### Minimum direct gaps across crystals that contain gallium

The table lists the minimum direct gaps of 10 crystals that contain gallium, calculated with revPBE in GPAW 26.7.0. Geometries were relaxed with PBEsol before the runs reported here. Unlike the other columns, the mean atomic mass follows directly from the formula.

| crystal | structure | mean atomic mass (u) | minimum direct gap (eV) |
|---|---|---|---|
| Ga4SbAs2P | P-42m | 72.7 | 0.3 |
| Sr2TaGaN4 | P4mm | 60.2 | 1.1 |
| AlGa5As3P3 | Pmm2 | 57.8 | 1.5 |
| Al4GaIn7N12 | P3m1 | 47.9 | 0.5 |
| AlGaIn2N4 | I-4 | 47.8 | 1.0 |
| Al2GaIn3N6 | Cm | 46.0 | 0.8 |
| ScGaAs2O8 | P-4 | 32.7 | 4.1 |
| GaAlN2 | R-3m | 31.2 | 3.0 |
| Sc2AlGaO6 | P-6m2 | 28.3 | 3.5 |
| Al5GaN6 | P31m | 24.1 | 3.8 |

Across the table, minimum direct gap and mean atomic mass mostly move in opposite directions, a larger minimum direct gap usually meaning a lower mean atomic mass. Despite a minimum direct gap of 1.5 eV, larger than the 0.8 eV of Al2GaIn3N6, AlGa5As3P3 has a mean atomic mass of 57.8 u, which is higher than the 46.0 u of Al2GaIn3N6. The 3 crystals that contain indium have a mean minimum direct gap of 0.8 eV, the others 2.5 eV.

Not all of these crystals are necessarily possible to make, since some exist only on paper, and calculations of this kind cannot decide this.